## Calculated maximum zone-centre phonon frequency without LO shift, band gap and volume per atom of crystals that contain zinc

For 12 crystals that contain zinc, we calculated maximum zone-centre phonon frequency without LO shift, band gap and volume per atom with PBEsol in the unnamed code. The results are in the table. The mean atomic mass was not computed. It is taken from each formula. With PBEsol, band gaps usually come out smaller than measured.

| crystal | max. phonon at Γ, no LO shift (cm⁻¹) | mean atomic mass (u) | band gap (eV) | volume per atom (Å³) |
|---|---|---|---|---|
| ZnCu2SiS4 (I-4) | 481 | 44 | 1.6 | 17.549 |
| ZnS (rock salt) | 109 | 49 | 0.0 | 15.796 |
| Zn2GaCuS4 (I-42m) | 352 | 49 | 1.3 | 18.730 |
| Mg2ZnCd2S5 (Imm2) | 395 | 50 | 1.9 | 22.660 |
| NaZn2Ge2 (I4/mmm) | 252 | 60 | 0.0 | 18.657 |
| Zn3Cd2SeS4 (R3m) | 335 | 63 | 1.1 | 21.960 |
| Zn4Ni (I4/mmm) | 249 | 64 | 0.0 | 15.792 |
| ZnCu (CsCl type) | 210 | 64 | 0.0 | 12.318 |
| Zn3PbS4 (P3m1) | 334 | 66 | 0.7 | 22.119 |
| Zn4CdTeSe4 (Imm2) | 227 | 82 | 0.6 | 24.479 |
| K2ZnCdSb2 (P-6m2) | 174 | 83 | 0.0 | 32.301 |
| NbZnAu6 (P4/mmm) | 162 | 168 | 0.0 | 16.851 |

In most cases, the crystal with the larger band gap also has the higher maximum zone-centre phonon frequency without LO shift. Zn4CdTeSe4 and NaZn2Ge2 break the trend. With 0.6 eV, the band gap of Zn4CdTeSe4 is larger than the 0.0 eV of NaZn2Ge2. The maximum zone-centre phonon frequency without LO shift of Zn4CdTeSe4 is lower, though: 227 cm⁻¹ against 252 cm⁻¹. In maximum zone-centre phonon frequency without LO shift, ZnS sits at the bottom with 109 cm⁻¹. ZnCu2SiS4 sits at the top with 481 cm⁻¹. The mean maximum zone-centre phonon frequency without LO shift is 334 cm⁻¹ for the 6 crystals that contain sulfur and 212 cm⁻¹ for the rest.